# Formation energy and density of states near the Fermi level across crystals that contain molybdenum

Each row is one of 14 crystals that contain molybdenum, with its formation energy and density of states near the Fermi level as calculated with optB88-vdW in SIESTA.

```json
[
  {"crystal": "TiTaMo2 (P2/m)", "formation energy (eV/atom)": -0.10, "DOS within 0.2 eV of the Fermi level (states/eV per atom)": 1.17},
  {"crystal": "TaNbMo2 (P2/m)", "formation energy (eV/atom)": -0.10, "DOS within 0.2 eV of the Fermi level (states/eV per atom)": 0.67},
  {"crystal": "BaMo2As2 (I4/mmm)", "formation energy (eV/atom)": -0.55, "DOS within 0.2 eV of the Fermi level (states/eV per atom)": 0.66},
  {"crystal": "NbMoTeSe3 (P3m1)", "formation energy (eV/atom)": -0.64, "DOS within 0.2 eV of the Fermi level (states/eV per atom)": 0.58},
  {"crystal": "TiMoSi2 (P2_1/m)", "formation energy (eV/atom)": -0.41, "DOS within 0.2 eV of the Fermi level (states/eV per atom)": 0.58},
  {"crystal": "MoN (WC type)", "formation energy (eV/atom)": -0.72, "DOS within 0.2 eV of the Fermi level (states/eV per atom)": 0.57},
  {"crystal": "ZrMoN2 (R-3m)", "formation energy (eV/atom)": -1.37, "DOS within 0.2 eV of the Fermi level (states/eV per atom)": 0.57},
  {"crystal": "CrMoN2 (R-3m)", "formation energy (eV/atom)": -0.70, "DOS within 0.2 eV of the Fermi level (states/eV per atom)": 0.55},
  {"crystal": "TiMoCN (P4/mmm)", "formation energy (eV/atom)": -0.91, "DOS within 0.2 eV of the Fermi level (states/eV per atom)": 0.55},
  {"crystal": "Ta3MoC4 (Pm-3m)", "formation energy (eV/atom)": -0.55, "DOS within 0.2 eV of the Fermi level (states/eV per atom)": 0.42},
  {"crystal": "TaMoS4 (R3m)", "formation energy (eV/atom)": -1.30, "DOS within 0.2 eV of the Fermi level (states/eV per atom)": 0.40},
  {"crystal": "WMo3N4 (P-3m1)", "formation energy (eV/atom)": -0.73, "DOS within 0.2 eV of the Fermi level (states/eV per atom)": 0.39},
  {"crystal": "VMoO5 (I4mm)", "formation energy (eV/atom)": -2.23, "DOS within 0.2 eV of the Fermi level (states/eV per atom)": 0.30},
  {"crystal": "NbMoO5 (I4mm)", "formation energy (eV/atom)": -2.36, "DOS within 0.2 eV of the Fermi level (states/eV per atom)": 0.29}
]
```

Nothing in the table has a density of states near the Fermi level above that of TiTaMo2, 1.17 states/eV per atom, or below that of NbMoO5, 0.29 states/eV per atom. Broadly, crystals with a higher formation energy also have a higher density of states near the Fermi level, though not every pair follows this. Not every pair fits. With -0.55 eV/atom, Ta3MoC4 has a higher formation energy than MoN (-0.72 eV/atom), and still its density of states near the Fermi level of 0.42 states/eV per atom is lower than that of MoN, 0.57 states/eV per atom. Look also at WMo3N4 and ZrMoN2. With -0.73 eV/atom against -1.37 eV/atom, WMo3N4 has the higher formation energy, but its density of states near the Fermi level of 0.39 states/eV per atom is lower than the 0.57 states/eV per atom of ZrMoN2, so this pair breaks the tendency as well. Here's one grouping: 3 crystals that contain titanium, with a mean density of states near the Fermi level of 0.77 states/eV per atom, and the others, with a mean of 0.49 states/eV per atom.